### Elastic constant C33, density and shear modulus of crystals that contain zinc

The table lists elastic constant C33, density and shear modulus for 9 crystals that contain zinc, all computed with PET-MAD-S 1.6+D3(BJ) in UPET.

```
crystal,C33 (GPa),density (g/cm³),shear modulus (GPa)
ZnPbSe2 (R3m),24.1,6.205,12.21
ZnGeN2 (R3m),341.1,6.051,89.60
Zn2Cd3Te5 (R3m),79.3,5.771,16.42
ZnCd4Te3Se2 (R3m),78.5,5.714,15.24
Zn3Te2S (I-4m2),78.4,5.378,28.26
Zn2SeS (P-4m2),96.1,4.830,32.08
Rb2CaZnF6 (P4/mmm),132.2,4.157,32.43
Mg2Zn3SeS4 (R3m),117.7,3.557,26.06
MgZnCl4 (P-4m2),16.8,2.605,8.75
```

Where the shear modulus is higher, the elastic constant C33 is mostly higher as well. An exception: Zn3Te2S has a higher shear modulus than Zn2Cd3Te5 (28.26 GPa, 16.42 GPa), and still its elastic constant C33 is lower (78.4 GPa, 79.3 GPa). At 341.1 GPa, the elastic constant C33 of ZnGeN2 is the highest here. The elastic constant C33 of MgZnCl4, 16.8 GPa, is the lowest.